# Computed minimum direct gap and ionisation energy of sheets that contain sulfur

We calculated minimum direct gap and ionisation energy for 10 sheets that contain sulfur. The runs used optB88-vdW in VASP 6.6.1. Results are in the table. The crystal structures were relaxed beforehand with PBE+D3(BJ).

```
crystal                          form  minimum direct gap (eV)  ionisation energy (eV)
PtSnS4                       3 layers                      1.0                    6.23
WMoS4                        2 layers                      1.7                    5.62
SnSeS                        5 layers                      0.9                    6.30
ZrHfS4                   single layer                      1.1                    6.59
WSeS                         4 layers                      1.7                    4.71
Bi2S2O                       2 layers                      0.7                    5.28
Mo2SeS3                      2 layers                      1.6                    5.22
WS2                      single layer                      1.9                    5.94
GaS                      single layer                      2.6                    6.55
MoS2     turned 180°, S over a hollow                      1.8                    5.68
```

The ionisation energy of ZrHfS4 is the highest in the set (6.59 eV). The ionisation energy of WSeS is the lowest (4.71 eV). The minimum direct gap does not follow the ionisation energy in any clear way in this set. A similar ionisation energy does not mean a similar minimum direct gap. ZrHfS4 and GaS show 6.59 eV and 6.55 eV, but 1.1 eV and 2.6 eV.